# Point defects in crystals that contain germanium and their calculated defect formation energy and maximum shift of a host atom

For 20 point defects in crystals that contain germanium, the defect formation energy and maximum shift of a host atom were calculated with PBEsol, using GPAW 26.7.0, and the results are collected in the table.

```
crystal      crystal structure                                                       defect  defect formation energy (eV)  max. shift of a host atom (Å)
Ge4SeS7                    R3m                   Ge vacancy (next to 6 S), cell of 23 atoms                          4.63                           0.07
Si11Ge5                     Pm                            Ge interstitial, cell of 33 atoms                          3.13                           0.15
GeBiTe2                   R-3m                          Te-on-Ge antisite, cell of 28 atoms                          0.31                           0.15
Ge2BiSb3Te8                 Pm                            Ge interstitial, cell of 29 atoms                          1.13                           0.50
GeSn                  wurtzite                          Sn-on-Ge antisite, cell of 36 atoms                          0.02                           0.13
Si4Ge3C                   Amm2           Ge-on-Si antisite (next to 4 Ge), cell of 32 atoms                          0.18                           0.04
WSiGe                     I4mm                             H interstitial, cell of 28 atoms                          1.12                           0.15
Ge3Sn                      R3m  Sn-on-Ge antisite (next to 3 Ge and 1 Sn), cell of 28 atoms                          0.00                           0.13
SiGe2Pb                  P-4m2                             F interstitial, cell of 33 atoms                         -2.18                           1.62
SrGe2                CdI2 type                            Sr interstitial, cell of 28 atoms                          4.71                           1.56
Ge2TeS                      Cm                   Te vacancy (site 2 of 2), cell of 31 atoms                          1.68                           3.30
Ag2WGeSe6                   R3                   Ag vacancy (site 2 of 2), cell of 29 atoms                          0.66                           0.15
Li2Ga2SiGe               P-4m2                          Ga-on-Si antisite, cell of 24 atoms                         -0.26                           0.03
Ge3TeSeS                    Cm                          Se-on-Te antisite, cell of 24 atoms                         -0.30                           0.15
Ge3Sn3TeSe5               P3m1                            Se interstitial, cell of 37 atoms                          1.55                           0.75
Si14GePb                 P-42m                            Ge interstitial, cell of 33 atoms                          2.17                           1.13
SiGe3                     P3m1                             O interstitial, cell of 33 atoms                         -2.05                           0.43
GeTe                 rock salt                          Te-on-Ge antisite, cell of 32 atoms                          1.13                           0.11
Si4GeSn2C5                P3m1                   Si vacancy (site 1 of 4), cell of 35 atoms                         -1.07                           0.40
GeSiC2                    P3m1            Ge-on-C antisite (next to 4 Si), cell of 32 atoms                          4.36                           0.31
```

No crystal here exceeds the Te vacancy in Ge2TeS in maximum shift of a host atom, which reaches 3.30 Å, and none falls below the Ga-on-Si antisite in Li2Ga2SiGe, which comes to 0.03 Å. For this set of crystals, knowing the defect formation energy says little about the maximum shift of a host atom. If only the 3 crystals that contain sulfur are taken, the mean maximum shift of a host atom is 1.17 Å. For the crystals that remain it is 0.46 Å.